The values in the following table are the outward shift of the neighbours, maximum shift of a host atom and defect formation energy of 11 point defects in crystals that contain scandium. I obtained them from MACE-MPA-0 calculations carried out in MACE 0.3.16.

| crystal | crystal structure | defect | mean outward shift of neighbours (Å) | max. shift of a host atom (Å) | defect formation energy (eV) |
|---|---|---|---|---|---|
| ScTaSi2O8 | I-4m2 | O vacancy (site 2 of 2), cell of 35 atoms | -0.177 | 0.3 | 5.1 |
| Y2Sc2InN5 | R3m | Sc-on-Y antisite (site 2 of 2), cell of 30 atoms | -0.072 | 0.1 | -0.4 |
| ScAl2GaO6 | R3 | Ga-on-Sc antisite, cell of 40 atoms | -0.064 | 0.1 | 4.0 |
| ScInN2 | P2/m | Sc-on-In antisite (site 2 of 2), cell of 24 atoms | -0.040 | 0.0 | -4.6 |
| Sc2AlSi2 | P4/mbm | Si-on-Sc antisite, cell of 30 atoms | 0.000 | 0.0 | 3.2 |
| ScRh | CsCl type | Rh-on-Sc antisite, cell of 32 atoms | 0.036 | 0.1 | 0.0 |
| Sc2PBr3 | P4/mmm | Sc vacancy, cell of 23 atoms | 0.078 | 0.2 | 3.6 |
| YScTa2O8 | P2 | O vacancy (next to 1 Ta), cell of 23 atoms | 0.111 | 0.2 | 6.4 |
| ScTaO4 | P2/c | Sc vacancy, cell of 23 atoms | 0.111 | 0.2 | 13.9 |
| YScAlGaN4 | Pm | Y-on-Sc antisite, cell of 32 atoms | 0.125 | 0.1 | 0.3 |
| YScInN3 | Imm2 | In vacancy, cell of 29 atoms | 0.136 | 0.2 | 2.9 |

The highest defect formation energy in the table belongs to the Sc vacancy in ScTaO4 (13.9 eV), the lowest to the Sc-on-In antisite in ScInN2 (-4.6 eV). Where one crystal has a higher defect formation energy than another, its maximum shift of a host atom is usually larger too. The maximum shift of a host atom of the Ga-on-Sc antisite in ScAl2GaO6 is smaller than that of the In vacancy in YScInN3 (0.1 Å against 0.2 Å), even though the Ga-on-Sc antisite in ScAl2GaO6 has the higher defect formation energy (4.0 eV against 2.9 eV).

Each defect is neutral, and its energy is given for exchange of atoms with the pure elements.